### The density and shear modulus of crystals that contain nitrogen

Here I collect 20 crystals that contain nitrogen and give their density and shear modulus, each calculated with PET-OMAD-S using UPET 0.3.1.

| crystal | structure | density (g/cm³) | shear modulus (GPa) |
|---|---|---|---|
| AlIn3Sb2PN | Pmm2 | 5.58 | 15 |
| AlIn2As2N | I-4m2 | 5.36 | 36 |
| YScN2 | P3m1 | 4.46 | 53 |
| ScAlGaIn3N6 | Cm | 5.77 | 59 |
| Li4Zn4PN3 | P-43m | 4.59 | 68 |
| Sc2BN3 | C2/m | 3.89 | 81 |
| InB5As3N3 | Cm | 4.97 | 83 |
| HfIn3N4 | Pm-3m | 9.62 | 93 |
| HfMoN | I-4m2 | 12.13 | 98 |
| ScAlInN3 | C2/c | 5.89 | 121 |
| Nb3VC2N2 | R3m | 7.71 | 128 |
| ZrNb2CN2 | P3m1 | 7.88 | 131 |
| Sc4AlInN6 | Pmmm | 5.12 | 132 |
| Sc4Al2InN7 | Cm | 5.02 | 135 |
| ZrHf2TaN4 | R-3m | 12.67 | 135 |
| YSc4Al2N7 | C2/m | 4.59 | 140 |
| Sc3GaN4 | Pm-3m | 5.01 | 152 |
| Sc4GaN5 | I4/mmm | 4.89 | 154 |
| Lu2Sc3N5 | Immm | 7.83 | 156 |
| Si3Ge3N8 | R-3m | 5.42 | 207 |

As far as this table goes, the shear modulus does not follow the density in any recognisable way. AlIn2As2N and Si3Ge3N8 have nearly the same density, 5.36 g/cm³ and 5.42 g/cm³, but clearly different shear moduli: 36 GPa and 207 GPa. The 3 crystals that contain hafnium have a mean density of 11.47 g/cm³, the others one of 5.53 g/cm³. Of all the crystals here, ZrHf2TaN4 has the highest density (12.67 g/cm³), while Sc2BN3 has the lowest (3.89 g/cm³).